Calculated values of the volume per atom and density are presented for 9 crystals that contain titanium. The calculations were carried out with UPET 0.3.1 at the PET-OMat-S level. The column for mean atomic mass is taken from the formula and is not a result of the calculations.

| crystal | volume per atom (Å³) | density (g/cm³) | mean atomic mass (u) |
|---|---|---|---|
| TiAgPt2 (P4/mmm) | 15.93 | 14.231 | 136 |
| Ti2Ru3W (P4/mmm) | 14.72 | 10.957 | 97 |
| TiCo8Mo3 (P-4m2) | 12.04 | 9.273 | 67 |
| Ti2W (I4/mmm) | 16.77 | 9.230 | 93 |
| TiBi (NiAs type) | 24.29 | 8.780 | 128 |
| Ba3HfTi2O9 (Amm2) | 14.08 | 6.529 | 55 |
| Ti3Nb2N5 (I4/mmm) | 10.26 | 6.468 | 40 |
| Ti2V2SiGe3 (Fmm2) | 15.10 | 6.098 | 55 |
| ZrTiSe4 (P4/mmm) | 22.56 | 5.581 | 76 |

In broad terms, the mean atomic mass tends to be higher where the volume per atom is larger. One exception is ZrTiSe4 relative to TiAgPt2. The volume per atom is 22.56 Å³ for ZrTiSe4 and 15.93 Å³ for TiAgPt2, but the mean atomic mass of ZrTiSe4, 76 u, is lower than the 136 u of TiAgPt2. The volume per atom is largest for TiBi, at 24.29 Å³, and smallest for Ti3Nb2N5, at 10.26 Å³.